The table below lists the ionisation energy, electron affinity and band gap of 12 films that contain fluorine, all calculated with HSE06@PBE in GPAW. The crystal structures were relaxed beforehand with PBEsol.

\begin{tabular}{lrrrrr}
\hline
crystal & crystal structure & film & ionisation energy (eV) & electron affinity (eV) & band gap (eV) \\
\hline
SrZnNF(100) & P4/nmm & 3.7 Å & 3.95 & 1.958 & 2.0 \\
LiAgF2(11-20) & P6\_3/mmc & 7.3 Å & 7.73 & 4.158 & 3.6 \\
Rb3Sr3Se2C3O7F3(11-20) & – & 8 Å, Se at the surface & 5.64 & 2.006 & 3.6 \\
PbBrF(100) & P4/nmm & 10.4 Å & 6.76 & 2.995 & 3.8 \\
SnF2(111) & fluorite & 16.7 Å & 6.38 & 2.214 & 4.2 \\
LaAgF4(11-20) & R-3m & 8.3 Å & 6.95 & 2.361 & 4.6 \\
BaIF(100) & P4/nmm & 4.6 Å & 7.06 & 2.039 & 5.0 \\
PbF2(111) & fluorite & 10.2 Å & 7.62 & 2.066 & 5.6 \\
SrClF(11-20) & P6\_3/mmc & 8.2 Å & 8.01 & 1.198 & 6.8 \\
KF(001) & rock salt & 15.9 Å & 7.83 & 0.641 & 7.2 \\
Cs2SiF6(110) & Fm-3m & 9.4 Å & 9.69 & 1.157 & 8.5 \\
LiF(001) & rock salt & 4.0 Å & 9.46 & 0.766 & 8.7 \\
\hline
\end{tabular}

If we compare the band gap with the ionisation energy, we find that the two rise together for the most part. The tendency does not always hold. For LaAgF4(11-20) the band gap is 4.6 eV, for LiAgF2(11-20) it is 3.6 eV. The ionisation energy of LaAgF4(11-20) is 6.95 eV, which is lower than the 7.73 eV of LiAgF2(11-20).